Lattice parameter a, band gap, density and formation energy of crystals of space group I-42m that contain oxygen

The table below lists the lattice parameter a, band gap, density and formation energy of 13 crystals of space group I-42m that contain oxygen, calculated with LDA in CP2K. Band gaps calculated with LDA are usually smaller than measured ones. LDA usually gives volumes slightly smaller than measured, and so densities slightly too high.

| crystal | a (Å) | band gap (eV) | density (g/cm³) | formation energy (eV/atom) |
|---|---|---|---|---|
| LaYSc2O6 | 5.5351 | 3.138 | 5.6 | −3.79 |
| KLaTi2O6 | 5.4206 | 1.887 | 5.4 | −3.38 |
| ScTi2AgO6 | 5.1718 | 1.467 | 5.5 | −2.90 |
| ZrAl2PbO6 | 5.1569 | 1.819 | 7.5 | −2.89 |
| Ti2InAgO6 | 5.2919 | 0.955 | 6.4 | −2.37 |
| KLaSn2O6 | 5.5848 | 1.785 | 6.6 | −2.32 |
| RbLaSn2O6 | 5.6308 | 1.522 | 7.1 | −2.28 |
| ZrSn3O8 | 4.9963 | 2.009 | 7.2 | −2.26 |
| Al2SnPbO6 | 5.2761 | 0.442 | 7.7 | −2.25 |
| LaSn2O6 | 5.5267 | 0.000 | 6.3 | −2.01 |
| AlCd2AgO4 | 5.0118 | 0.000 | 6.4 | −1.57 |
| KTl2AsO4 | 6.6220 | 0.198 | 6.7 | −1.30 |
| KAg2AsO4 | 5.8372 | 0.000 | 5.7 | −1.11 |

The lattice parameter a and the formation energy show no clear relation in this table. Averaged over the 4 crystals that contain potassium, the lattice parameter a is 5.8662 Å, against 5.2886 Å for the rest. The crystals LaYSc2O6 and LaSn2O6 have nearly the same lattice parameter a, 5.5351 Å and 5.5267 Å, but their formation energy differs clearly, at −3.79 eV/atom and −2.01 eV/atom.